# Maximum atomic spin moments of crystals of three elements

I run r2SCAN calculations in VASP for 10 crystals of three elements, and the table shows the resulting maximum atomic spin moments. These values use structures that I first relax with PBEsol. No calculation goes into the mean atomic mass. The formula fixes it.

```
crystal,mean atomic mass (u),max. spin moment of an atom (μB)
ZrMnO3 (R-3),38.8,4.50
HoAuSn (half-Heusler),160.2,3.58
CrCoO4 (Cmcm),29.2,1.73
Mn2SnS4 (Cmmm),51.0,4.29
MnGaNi2 (Heusler),60.5,3.69
Nb2MnO6 (P4_2/mnm),37.4,4.38
FeCoPt (I4mm),103.3,3.05
ErNiSb (half-Heusler),115.9,2.88
Mn3Fe3Ge2 (Pmmn),59.7,2.73
MnFeB (P4/nbm),40.5,2.20
```

ZrMnO3 has the largest maximum atomic spin moment in the table, 4.50 μB, and CrCoO4 the smallest, 1.73 μB. I see no clear relation between the maximum atomic spin moment and the mean atomic mass in this table. Of the crystals in the table, 3 contain iron. Their mean maximum atomic spin moment is 2.66 μB, against 3.58 μB for the others.